Point defects in crystals that contain titanium: maximum atomic spin moment and defect formation energy

The table lists 6 point defects in crystals that contain titanium with their maximum atomic spin moment and defect formation energy. All values were calculated with r2SCAN+rVV10 in the unnamed code.

```
crystal  crystal structure                                      defect  max. spin moment of an atom (μB)  defect formation energy (eV)
HfTi3O8               Immm  Ti vacancy (site 1 of 2), cell of 35 atoms                             0.296                        15.195
TiO2                 Fd-3m                Ti vacancy, cell of 23 atoms                             0.780                         9.016
ZrTi3O8               P2/m   O vacancy (site 2 of 4), cell of 47 atoms                             0.252                         5.341
SrTiO3    cubic perovskite            O interstitial, cell of 41 atoms                             1.178                         3.912
TiMnSe3                 Cm                Ti vacancy, cell of 29 atoms                             3.961                         3.165
TiCoSb        half-Heusler                Co vacancy, cell of 23 atoms                             0.264                         2.164
```

Among these crystals, the maximum atomic spin moment is largest for the Ti vacancy in TiMnSe3 (3.961 μB). It is smallest for the O vacancy in ZrTi3O8 (0.252 μB). In this table, the maximum atomic spin moment does not follow the defect formation energy in any clear way.